We report calculated c-axis product of resistivity and mean free path and volume per atom for 11 crystals of space group P3m1. Calculations used PBE in VASP 6.6.1.

```
crystal,c-axis product of resistivity and mean free path (×10⁻¹⁶ Ω m²),volume per atom (Å³)
Ta2NbCN2,105.226,11.14
Ti2AlCu,53.001,15.70
Al3CoCu,24.474,14.25
ZrNbCN,15.130,11.71
RuMo,14.295,14.85
HfTiRuN3,9.890,10.39
VMoC,8.305,11.77
Nb2PC,7.613,16.91
NiIrRu2,6.767,13.37
NiRhRu2,6.099,13.26
TaMoN,6.047,13.03
```

The largest c-axis product of resistivity and mean free path is found for Ta2NbCN2, the smallest c-axis product of resistivity and mean free path for TaMoN. C-axis product of resistivity and mean free path and volume per atom show no systematic correlation here. The 3 crystals that contain niobium have a mean c-axis product of resistivity and mean free path of 42.656 ×10⁻¹⁶ Ω m², against 16.110 ×10⁻¹⁶ Ω m² for the remainder. As PBE tends to overestimate volumes slightly, the calculated densities are expected to be slightly low.